**Crystals that contain silver compared by product of resistivity and mean free path, basal-plane Drude plasma energy and Poisson's ratio**

For 14 crystals that contain silver, the table gives the product of resistivity and mean free path, basal-plane Drude plasma energy and Poisson's ratio that r2SCAN calculations in the unnamed code yield.

```
crystal   structure  resistivity × mean free path (×10⁻¹⁶ Ω m²)  basal-plane Drude plasma energy (eV)  Poisson's ratio
InCuAg2       I-4m2                                         8.6                                 8.819            0.399
Ag2F      CdI2 type                                        23.5                                 5.619            0.396
InAg2Au       P-6m2                                        11.5                                 7.219            0.390
GaCuAg         P3m1                                         7.9                                 8.793            0.389
AlAg           R-3m                                         9.1                                 8.468            0.373
Cu2AgRu        P3m1                                         7.4                                 6.847            0.361
LiAgGe     P6_3/mmc                                        11.5                                 5.865            0.353
YAg2B2C      I4/mmm                                        15.1                                 4.963            0.330
CuAgIrRu       P3m1                                         7.3                                 6.822            0.323
AgRhIr2        P3m1                                         6.0                                 7.805            0.318
AgRh3        P4/mmm                                         6.4                                 6.698            0.297
TiAl2Ag       I-4m2                                         9.6                                 4.388            0.291
TiAlAg         I4mm                                        16.0                                 3.989            0.275
TiAl2Ag      P4/mmm                                        13.7                                 4.156            0.264
```

The lowest Poisson's ratio belongs to TiAl2Ag (P4/mmm) (0.264), the highest Poisson's ratio to InCuAg2 (0.399). In most cases, a crystal with a higher basal-plane Drude plasma energy also shows a higher Poisson's ratio. AgRhIr2 runs against this tendency: its basal-plane Drude plasma energy is higher than that of Ag2F (7.805 eV against 5.619 eV), yet its Poisson's ratio is lower (0.318 against 0.396).